A table of band gaps for crystals of space group R3 that contain oxygen

We calculated the band gaps for 11 crystals of space group R3 that contain oxygen and collected the results in the table below. The method was PBE0, and the program was VASP 6.6.1. All structures had been relaxed with PBE before we ran the calculations described here. The mean atomic mass in the table was not a result of the calculations. It followed directly from the chemical formula.

| crystal | mean atomic mass (u) | band gap (eV) |
|---|---|---|
| TaNbCu2O6 | 49.7 | 2.310 |
| LaFeBi2O6 | 70.9 | 3.798 |
| AlGaIn2O6 | 42.2 | 4.215 |
| ScGaIn2O6 | 44.0 | 4.506 |
| HfZnCdGeO6 | 52.5 | 4.725 |
| LaYCr2O6 | 42.8 | 5.191 |
| MgTi2CdO6 | 32.8 | 5.535 |
| Na3VH6O7 | 14.0 | 6.303 |
| Na3AsH6O7 | 15.4 | 6.423 |
| Sc3GaO6 | 30.1 | 6.823 |
| Mg2SiGeO6 | 24.5 | 6.978 |

When we sorted the crystals by mean atomic mass, the band gap mostly went the other way: where the mean atomic mass was higher, the band gap was usually smaller. The trend did not hold for every pair. HfZnCdGeO6 had the higher mean atomic mass (52.5 u against 42.2 u), yet its band gap (4.725 eV) was larger than that of AlGaIn2O6 (4.215 eV). Looking down the band gap column, we found the largest value for Mg2SiGeO6 (6.978 eV) and the smallest for TaNbCu2O6 (2.310 eV).